### Densities of crystals of space group P4/mmm that contain arsenic: calculated values

The densities of 14 crystals of space group P4/mmm that contain arsenic have been calculated with PBE, using the unnamed plane-wave code. The results are collected in the following table. The values of mean atomic mass were obtained from the formula, not from the calculations.

```
crystal  mean atomic mass (u)  density (g/cm³)
Al2B2As                  30.1             3.44
Al5As                    35.0             2.19
ScAl4As                  38.0             2.68
Al2BAs2                  42.9             3.94
Si2As                    43.7             3.73
Ca3As                    48.8             1.79
B3As5                    50.9             2.76
BAs3                     58.9             5.96
As3F                     60.9             6.10
Ge2As3                   74.0             5.93
As                       74.9             6.00
KHfAs                    97.5             4.40
LaAs                    106.9             6.88
BiAsSe                  121.0             6.22
```

For LaAs a density of 6.88 g/cm³ was obtained, the highest in the set, and for Ca3As one of 1.79 g/cm³, the lowest. Crystals with a higher mean atomic mass tend to have a higher density as well.

This tendency is not followed by Ca3As and Al2B2As. Although Ca3As has the higher mean atomic mass (48.8 u, compared with 30.1 u for Al2B2As), its density of 1.79 g/cm³ is lower than the 3.44 g/cm³ of Al2B2As. That Ca3As is less dense than Al2B2As despite its heavier atoms follows from the space they occupy. The volume per atom is 45.2 Å³ in Ca3As and 14.5 Å³ in Al2B2As, and since density is mean atomic mass over volume per atom, the larger volume of Ca3As decides the comparison. The mean density is 3.06 g/cm³ for the 4 crystals that contain aluminium and 4.98 g/cm³ for all others.